## Computed values for single layers: electron affinity, ionisation energy and minimum direct gap

Listed here are 6 single layers with their electron affinity, ionisation energy and minimum direct gap, all calculated with LAK using VASP. Before these calculations, the crystal structures were relaxed with r2SCAN+D3(BJ).

```
crystal    electron affinity (eV)  ionisation energy (eV)  minimum direct gap (eV)
HfS2                         4.94                    6.86                     2.70
ZrSeS                        5.19                    6.28                     1.18
SiP                          3.73                    6.16                     2.50
MoS2                         4.35                    6.16                     1.86
ZrHf4Se10                    4.88                    5.96                     1.09
Sb2Te2Se                     4.12                    5.04                     0.94
```

At 2.70 eV, the minimum direct gap of HfS2 is the largest in the table. The minimum direct gap of Sb2Te2Se, at 0.94 eV, is the smallest. The minimum direct gaps and ionisation energies broadly rise together: crystals with a larger minimum direct gap mostly show a higher ionisation energy. The tendency does not hold for SiP and ZrSeS. Here the crystal with the larger minimum direct gap, SiP (2.50 eV against 1.18 eV), has the lower ionisation energy (6.16 eV against 6.28 eV). Of the crystals listed, 3 contain selenium. Their mean minimum direct gap is 1.07 eV, compared with 2.35 eV for the others.